Summary of ionisation energy, electron affinity and minimum direct gap across films that contain sulfur

Entries: 7 films that contain sulfur. Columns: ionisation energy, electron affinity and minimum direct gap, as calculated with HSE06@PBE in GPAW. Geometries come from an earlier relaxation with PBEsol.

```
crystal        crystal structure    film  ionisation energy (eV)  electron affinity (eV)  minimum direct gap (eV)
Na2S(001)                   Pnma   8.3 Å                   4.529                    1.69                      2.8
Rb2S3(100)                Cmc2_1  14.7 Å                   5.194                    2.76                      2.4
Cd2SeS(11-20)                R3m   8.4 Å                   6.432                    4.08                      2.4
CdHgS2(100)               Pmn2_1   6.2 Å                   6.548                    4.02                      2.5
LiInS2(11-20)                R3m   5.6 Å                   6.577                    3.38                      3.3
CdS(110)             zinc blende  18.6 Å                   6.637                    4.39                      2.3
SrSO3(010)                P2_1/m   7.9 Å                   6.720                    1.40                      5.6
```

In most cases a larger electron affinity comes with a smaller minimum direct gap. The comparison between CdHgS2(100) and Rb2S3(100) breaks the pattern. The electron affinity is 4.02 eV for CdHgS2(100) and 2.76 eV for Rb2S3(100), but the minimum direct gap of CdHgS2(100), 2.5 eV, is larger than the 2.4 eV found for Rb2S3(100). The minimum direct gap ranges from 2.3 eV for CdS(110) to 5.6 eV for SrSO3(010). The mean minimum direct gap is 2.4 eV among the 3 crystals that contain cadmium and 3.5 eV among the rest.